# Change in volume per atom and distance to the site's neighbours for point defects in crystals that contain gold

For 10 point defects in crystals that contain gold I ran PET-OMat-S calculations in UPET 0.3.1. The table shows the resulting change in volume per atom and distance to the site's neighbours.

```
crystal	crystal structure	defect	change in volume (%)	mean distance to neighbours (Å)
AlAuC2N4	C2/m	16.7% B	-1.2	1.34
CuAuSnBi	Pmm2	12.5% Pb	0.7	2.98
LaAuSn	P6_3mc	16.7% Li, +1.2% biaxial strain in the (0001) plane	0.2	3.04
Co2AuSn	P-6m2	25% Pd	-1.1	2.60
Nb3Au2	I4/mmm	Mo-doped, cell of 25 atoms	-0.6	3.04
AuPd	R-3m	6.25% Pt, +1% biaxial strain in the (0001) plane	-0.3	2.83
Ta3Au	Pm-3n	Pt-doped, cell of 32 atoms	-0.4	2.90
CaCdAu2	Heusler	Ag-doped, cell of 32 atoms	0.1	3.08
AuPO4	C2/c	Ge-doped, cell of 36 atoms	-3.0	1.83
AuSbTe2	R3m	Ni-doped, cell of 28 atoms	-1.3	2.59
```

Of all the entries, Ag-doped CaCdAu2 comes out with the largest distance to the site's neighbours (3.08 Å), while the smallest distance to the site's neighbours belongs to AlAuC2N4 with 16.7% B (1.34 Å). I see a tendency for a larger distance to the site's neighbours to come with a larger change in volume per atom, with a few entries that don't follow it. One case that doesn't fit is Mo-doped Nb3Au2 compared with AuPd with 6.25% Pt. The distance to the site's neighbours of Mo-doped Nb3Au2 is 3.04 Å and that of AuPd with 6.25% Pt is 2.83 Å, but the change in volume per atom of Mo-doped Nb3Au2 (−0.6 %) is smaller than the −0.3 % of AuPd with 6.25% Pt. Likewise, Ag-doped CaCdAu2 has a larger distance to the site's neighbours than CuAuSnBi with 12.5% Pb (3.08 Å compared with 2.98 Å), and still its change in volume per atom is smaller, at 0.1 % compared with 0.7 %.